# Table of transverse speed of sound, elastic constant C44 and lattice parameter a for crystals with the zinc-blende structure

Calculated with PET-OMat-S in UPET, the transverse speed of sound, elastic constant C44 and lattice parameter a of 12 crystals with the zinc-blende structure are collected in the table below.

| crystal | transverse speed of sound (km/s) | C44 (GPa) | a (Å) |
|---|---|---|---|
| GaN | 4.2 | 146.2 | 4.55 |
| BAs | 4.8 | 136.4 | 4.82 |
| SnC | 3.6 | 113.2 | 5.08 |
| BeS | 5.3 | 80.5 | 4.88 |
| GaAs | 2.8 | 48.3 | 5.76 |
| SiSn | 2.9 | 45.4 | 6.07 |
| GaSb | 2.4 | 38.0 | 6.22 |
| NiN | 1.7 | 28.9 | 4.32 |
| MgS | 3.1 | 28.4 | 5.70 |
| GePb | 1.8 | 26.6 | 6.45 |
| InSb | 1.7 | 23.6 | 6.63 |
| HgSe | 1.4 | 22.0 | 6.27 |

In most cases, the crystals whose elastic constant C44 is higher also have a higher transverse speed of sound. GaN and BeS go against this tendency. The elastic constant C44 of GaN is higher (146.2 GPa against 80.5 GPa), but its transverse speed of sound is lower (4.2 km/s against 5.3 km/s). Transverse speed of sound ranges from 1.4 km/s for HgSe to 5.3 km/s for BeS.